Table of density of states near the Fermi level and outward shift of the neighbours for point defects in crystals that contain strontium

Below are 16 point defects in crystals that contain strontium with their density of states near the Fermi level and outward shift of the neighbours. The values come from calculations with PBEsol, run in VASP 6.6.1.

| crystal | crystal structure | defect | DOS within 0.4 eV of the Fermi level (states/eV per atom) | mean outward shift of neighbours (Å) |
|---|---|---|---|---|
| SrCuSb | P6_3/mmc | Cu vacancy, cell of 23 atoms | 0.147 | −0.02 |
| SrGa2H2 | P-3m1 | Sr vacancy, cell of 39 atoms | 0.147 | 0.05 |
| SrAl2Si2 | P-3m1 | Si-on-Al antisite, cell of 30 atoms | 0.173 | −0.09 |
| SrCd2Sb2 | P-3m1 | Cd-on-Sb antisite, cell of 30 atoms | 0.208 | −0.03 |
| SrAg4SbAs | R3m | As vacancy, cell of 27 atoms | 0.247 | −0.43 |
| SrHfNi2Sb2 | R3m | Sb-on-Hf antisite, cell of 24 atoms | 0.288 | −0.01 |
| SrTiCuH6 | F-43m | Ti-on-Sr antisite, cell of 36 atoms | 0.317 | 0.11 |
| SrAl4 | I4/mmm | Al vacancy (5-fold site), cell of 44 atoms | 0.322 | −0.23 |
| SrAg2 | Imma | Sr vacancy, cell of 23 atoms | 0.350 | −0.03 |
| BaSrSi4 | P2/m | Ba vacancy, cell of 23 atoms | 0.354 | −0.05 |
| Sr2Sc2As2C | P-6m2 | Sr vacancy, cell of 27 atoms | 0.415 | 0.15 |
| KSrNbPO6 | F-43m | Sr-on-K antisite, cell of 40 atoms | 0.427 | −0.04 |
| SrYPb6 | Fm-3m | Sr vacancy, cell of 31 atoms | 0.466 | −0.13 |
| Sr5Si2Se | P4/mmm | Se-on-Si antisite, cell of 32 atoms | 0.541 | 0.09 |
| SrAl2 | cubic Laves | Sr vacancy, cell of 23 atoms | 0.548 | −0.03 |
| SrFe2As2 | I4/mmm | As-on-Fe antisite, cell of 25 atoms | 0.804 | 0.28 |

The outward shift of the neighbours varies without a clear pattern as the density of states near the Fermi level changes. Mean density of states near the Fermi level of the 4 crystals that contain antimony: 0.222 states/eV per atom. Mean density of states near the Fermi level of the others: 0.405 states/eV per atom.